Net spin moments per atom for crystals of space group P1

This table holds net spin moments per atom of 15 crystals of space group P1. None of it is measured. I calculated everything with r2SCAN in VASP. All structures had been relaxed with PBE+U first. Unlike the other columns, the mean atomic mass needs no calculation. The formula gives it.

| crystal | net moment per atom (μB) | mean atomic mass (u) |
|---|---|---|
| Ti2MnCrO6 | 0.100 | 29.9 |
| Ba5Cr3Co2O14 | 0.083 | 49.4 |
| La3ZrCo5O14 | 0.174 | 44.6 |
| Ga4Ni3B3O15 | 0.115 | 29.1 |
| VCo6PO12 | 0.800 | 31.4 |
| Mn4FeNiO8 | 0.714 | 33.0 |
| Zn4FeO5 | 0.414 | 39.7 |
| NaV2BiO6 | 0.000 | 43.0 |
| Ba5LiV4O15 | 0.040 | 45.5 |
| V2Mn2O3F9 | 0.562 | 26.9 |
| BaV2Ga2O7 | 0.333 | 40.9 |
| Sr2YV3O9 | 0.132 | 37.4 |
| MgZn8FeO10 | 0.207 | 38.2 |
| NaNiAg2F6 | 0.300 | 41.1 |
| LiCoP2O7 | 0.000 | 21.8 |

3 crystals contain manganese. Their net spin moment per atom averages 0.459 μB, against 0.216 μB for the remaining ones. In this table the net spin moment per atom does not follow the mean atomic mass in any clear way.